**Crystals that contain iodine, calculated density and minimum direct gap**

The table lists the density and minimum direct gap of 8 crystals that contain iodine, calculated with SCAN in VASP 6.6.1.

```
crystal,structure,density (g/cm³),minimum direct gap (eV)
CsPbI3,cubic perovskite,4.728,1.6
CsGeI3,cubic perovskite,4.721,0.5
RbPbI2Br,P4/mmm,4.438,1.6
CsSnI3,cubic perovskite,4.357,0.4
Cs3RbI4,Im-3m,4.351,4.1
LiI,NiAs type,4.126,5.1
LiI,CsCl type,3.794,2.9
LiI,wurtzite,3.400,5.0
```

CsPbI3 shows the highest density, 4.728 g/cm³, while LiI (wurtzite) shows the lowest density, 3.400 g/cm³. In most cases, a larger minimum direct gap goes with a lower density. CsPbI3 and CsSnI3 run against this tendency: CsPbI3 has the larger minimum direct gap (1.6 eV against 0.4 eV), yet its density is higher (4.728 g/cm³ against 4.357 g/cm³). For the 3 crystals that contain lithium, the mean density is 3.773 g/cm³. For the remaining crystals it is 4.519 g/cm³.